**Table of elastic constant C11 and volume per atom for crystals of space group P6/mmm**

The table below lists the elastic constant C11 and volume per atom of 20 crystals of space group P6/mmm, calculated with PET-OMAD-S in UPET 0.3.1.

```
crystal   C11 (GPa)  volume per atom (Å³)
Mg3TiB8       468.4                 9.158
HfNb3B8       544.9                 9.247
Hf3TiB8       557.3                 9.435
MgB2          442.8                 9.486
YZr3B8        481.8                10.469
LaRu3B2       312.0                13.345
KYCu10        142.6                14.702
TaAl2         191.8                15.939
LiPt5         272.5                17.152
LaZn3Si2      112.7                17.527
NaZn2          85.4                17.860
SrPd5         179.1                18.078
BaPd5         152.4                18.778
CaSi2          96.7                19.783
KYAg10        115.5                20.201
BaSrGa10       66.3                21.280
BaGaAu4       107.3                22.647
BaSrCd10       72.4                24.716
Sn            108.4                26.745
Sb             96.5                28.051
```

Sb shows the largest volume per atom in the table (28.051 Å³), while the smallest belongs to Mg3TiB8 (9.158 Å³). Where the elastic constant C11 is higher, the volume per atom is mostly smaller. Not every pair follows the pattern. For KYAg10 and NaZn2, the elastic constants C11 are 115.5 GPa and 85.4 GPa, so KYAg10 has the higher elastic constant C11, yet the volumes per atom are 20.201 Å³ and 17.860 Å³, and the volume per atom of KYAg10 is the larger one. The tendency is broken again by BaPd5 and LaZn3Si2. With 152.4 GPa, the elastic constant C11 of BaPd5 is higher than the 112.7 GPa of LaZn3Si2, whereas its volume per atom is larger, at 18.778 Å³ compared with 17.527 Å³. A similar elastic constant C11 does not mean a similar volume per atom here: CaSi2 and Sb have elastic constants C11 of 96.7 GPa and 96.5 GPa, but volumes per atom of 19.783 Å³ and 28.051 Å³. The 6 crystals that contain boron have a mean volume per atom of 10.190 Å³, and the others one of 20.247 Å³.